## Calculated band gaps of crystals of space group Imm2 that contain antimony

For 10 crystals of space group Imm2 that contain antimony, the band gaps were computed with HSE06 in VASP, and the results appear in the table. The structures used here had first been relaxed with PBEsol. The mean atomic mass in the table was not a result of the calculations. It followed directly from the chemical formula. Calculations of this kind did not show whether all of these crystals could actually be made, and some of them existed only on paper.

```
crystal       band gap (eV)  mean atomic mass (u)
Sn2Pb4Sb2O13           2.36                    72
Al3SbAsP               1.75                    51
AlGa2Sb3               1.30                    89
Al4BSb5                1.11                    73
Al3GaSbAs3             1.04                    62
AlGa2Sb2As             1.03                    81
AlIn4Sb5               0.75                   110
InB2Sb2As              0.74                    76
GaIn4Sb5               0.43                   114
Ba2Sr2BiSb             0.00                   130
```

Where the mean atomic mass was higher, the band gap was usually smaller. The tendency did not hold for AlGa2Sb3 and Al3GaSbAs3. Although AlGa2Sb3 had the higher mean atomic mass, 89 u against 62 u, its band gap was larger (1.30 eV against 1.04 eV). The mean atomic mass hardly separated Sn2Pb4Sb2O13 from Al4BSb5 (72 u against 73 u). The band gap did, at 2.36 eV against 1.11 eV.